For 13 crystals that contain phosphorus, the volume per atom, density and formation energy given here were obtained from calculations with SevenNet-0, performed in SevenNet. The mean atomic mass requires no calculation of the crystal, since it is fixed by the chemical formula.

```
crystal	structure	mean atomic mass (u)	volume per atom (Å³)	density (g/cm³)	formation energy (eV/atom)
Co2P	antifluorite	49.61	11.53	7.147	-0.57
ZnInNiP	P3m1	67.47	17.94	6.245	-0.19
Ti2Pb2P3F3	Pmmm	66.00	17.60	6.228	-1.44
In3AsPN	Imm2	77.39	23.54	5.460	0.02
Ga2In4As4PN	C222	78.62	24.67	5.291	-0.13
In3SbAsP	P3m1	95.35	30.69	5.159	-0.16
GaInSbP	P3m1	84.32	28.10	4.982	-0.13
Ga3InSb2P2	Cm	78.68	26.41	4.947	-0.20
InCuPCl	P-6m2	61.20	23.84	4.262	0.05
AlIn3BP5	Cm	53.71	21.54	4.141	-0.18
Li2Zn2PN	R3m	31.60	13.04	4.024	-0.32
AlGaPN	Pmm2	35.42	15.72	3.741	-0.45
Na4Zn4AsP3	P-43m	43.44	20.03	3.602	-0.27
```

Of all the entries, InCuPCl shows the highest formation energy (0.05 eV/atom), while Ti2Pb2P3F3 shows the lowest formation energy (-1.44 eV/atom). In general, the formation energy tends to be higher where the volume per atom is larger. A counterexample is provided by In3SbAsP and InCuPCl. With a volume per atom of 30.69 Å³, In3SbAsP exceeds the 23.84 Å³ of InCuPCl in this respect, yet its formation energy is lower: -0.16 eV/atom, as opposed to 0.05 eV/atom for InCuPCl. On average, the formation energy is -0.12 eV/atom for the 8 crystals that contain indium and -0.61 eV/atom for the others.